The table lists 7 crystals of space group C2/m with their band gap and effective hole mass. We calculated these values with PBEsol, using FLEUR. The crystal structures were relaxed beforehand with PBE. The calculations do not produce the mean atomic mass. We obtain it from the formula of each crystal.

<table>
<tr><th>crystal</th><th>band gap (eV)</th><th>mean atomic mass (u)</th><th>hole mass (mₑ)</th></tr>
<tr><td>YSc4Al2N7</td><td>0.3</td><td>30.05</td><td>0.38</td></tr>
<tr><td>Sc3InN4</td><td>0.9</td><td>38.21</td><td>0.56</td></tr>
<tr><td>Sc4In3N7</td><td>1.4</td><td>44.45</td><td>0.47</td></tr>
<tr><td>NaBiO2</td><td>1.5</td><td>65.99</td><td>4.66</td></tr>
<tr><td>Ba4TaGaO8</td><td>3.1</td><td>66.28</td><td>2.94</td></tr>
<tr><td>Mg3SnPb2Se6</td><td>0.6</td><td>89.99</td><td>0.23</td></tr>
<tr><td>GePbI4</td><td>1.0</td><td>131.24</td><td>0.69</td></tr>
</table>

Among these crystals, the effective hole mass is largest for NaBiO2 (4.66 mₑ). It is smallest for Mg3SnPb2Se6 (0.23 mₑ). A larger effective hole mass usually goes with a larger band gap in this set. YSc4Al2N7 and Mg3SnPb2Se6 run against this trend. YSc4Al2N7 has the larger effective hole mass (0.38 mₑ against 0.23 mₑ). Yet its band gap is smaller (0.3 eV against 0.6 eV). The mean effective hole mass is 0.47 mₑ over the 3 crystals that contain scandium. It is 2.13 mₑ over the remaining crystals.